Using UPET 0.3.1 with PET-MAD-S 1.6, the maximum zone-centre phonon frequency without LO shift, transverse speed of sound and Young's modulus were calculated for 14 crystals of three elements. The table shows the results.

```
crystal          structure  max. phonon at Γ, no LO shift (cm⁻¹)  transverse speed of sound (km/s)  Young's modulus (GPa)
Ba2ZnH6             I4/mmm                                1399.5                             2.528                  71.10
AlB4N5                 R3m                                1248.4                             8.359                 574.85
Ta3VO10                P-4                                1012.1                             2.723                 116.40
CrW2O9                Cmmm                                 920.7                             4.506                 274.94
HfTiN2               P-6m2                                 681.5                             4.332                 447.21
AgWO3     cubic perovskite                                 621.8                             3.025                 234.72
TaNbN               P4/nmm                                 609.4                             3.104                 304.27
SrTiO3    cubic perovskite                                 521.7                             4.738                 282.71
Si5Ge6Pb              P3m1                                 401.1                             2.861                  97.98
LiIn2Pt            Heusler                                 301.6                             1.806                  88.82
LaGa3Au              I-4m2                                 220.6                             1.917                  87.04
BaSrGa8               C2/m                                 218.9                             2.216                  74.05
ZnCdTe2              P-4m2                                 171.8                             1.808                  48.51
HgPbSe2             P4/mmm                                 115.8                             1.651                  62.24
```

In most cases, a crystal with a higher maximum zone-centre phonon frequency without LO shift also has a higher transverse speed of sound. Against this tendency, Ba2ZnH6 has a higher maximum zone-centre phonon frequency without LO shift than SrTiO3 (1399.5 cm⁻¹ against 521.7 cm⁻¹) and still a lower transverse speed of sound (2.528 km/s against 4.738 km/s). The maximum zone-centre phonon frequency without LO shift ranges from 115.8 cm⁻¹ for HgPbSe2 to 1399.5 cm⁻¹ for Ba2ZnH6.